We calculate the minimum direct gaps of 8 crystals of three elements with HSE06, using VASP 6.6.1, and collect the results in the table below. We relax the crystal structures with r2SCAN before these calculations. We take the mean atomic mass from the formula, not from the calculations.

| crystal | mean atomic mass (u) | minimum direct gap (eV) |
|---|---|---|
| CsPbI3 (P4/mbm) | 144.16 | 2.112 |
| TiPtSn (half-Heusler) | 120.55 | 2.190 |
| ZrHf3Se8 (P2/m) | 104.87 | 0.676 |
| CsCd4P3 (P4/mmm) | 84.43 | 1.202 |
| Al4InSb5 (R3m) | 83.15 | 1.567 |
| GaBSb2 (P-4m2) | 81.01 | 0.584 |
| PtSnS4 (P2/m) | 73.67 | 0.625 |
| MgAgP (P4/nmm) | 54.38 | 0.192 |

As a rule, where the mean atomic mass is higher, the minimum direct gap is larger too. One departure is seen for ZrHf3Se8, whose mean atomic mass of 104.87 u is higher than the 83.15 u of Al4InSb5, while its minimum direct gap of 0.676 eV is smaller than the 1.567 eV of Al4InSb5.